Using VASP with TASK, the effective electron mass and band gap were calculated for 9 crystals that contain nitrogen, and the table below gives the values. Structural relaxation had already been done with r2SCAN, and the calculations use those structures. The mean atomic mass in the table is not a result of the calculations but follows from the formula.

| crystal | structure | electron mass (mₑ) | band gap (eV) | mean atomic mass (u) |
|---|---|---|---|---|
| In6AsN5 | P31m | 0.042 | 0.3 | 69.5 |
| ScIn5N6 | P-4m2 | 0.133 | 0.9 | 58.6 |
| Al5As2PN2 | R3m | 0.229 | 0.4 | 34.4 |
| ScGa5N6 | P-4m2 | 0.236 | 2.8 | 39.8 |
| Al6AsN5 | P31m | 0.310 | 4.5 | 25.6 |
| AgC2N3 | Cmcm | 0.475 | 4.1 | 29.0 |
| ScAl5N6 | P-4m2 | 0.573 | 3.8 | 22.0 |
| B7P2N5 | I-4m2 | 0.894 | 1.0 | 14.8 |
| LuScC3N6 | Cm | 1.083 | 3.1 | 30.9 |

At one end of the range lies LuScC3N6, with an effective electron mass of 1.083 mₑ. At the other lies In6AsN5, with 0.042 mₑ. A tendency can be seen for the mean atomic mass to be lower in crystals whose effective electron mass is larger. LuScC3N6 and Al6AsN5 run against this tendency: the effective electron mass of LuScC3N6 is larger (1.083 mₑ against 0.310 mₑ), yet its mean atomic mass is higher (30.9 u against 25.6 u). The effective electron mass decreases steadily through ScAl5N6 0.573 mₑ, ScGa5N6 0.236 mₑ, ScIn5N6 0.133 mₑ, where a single element descends its group.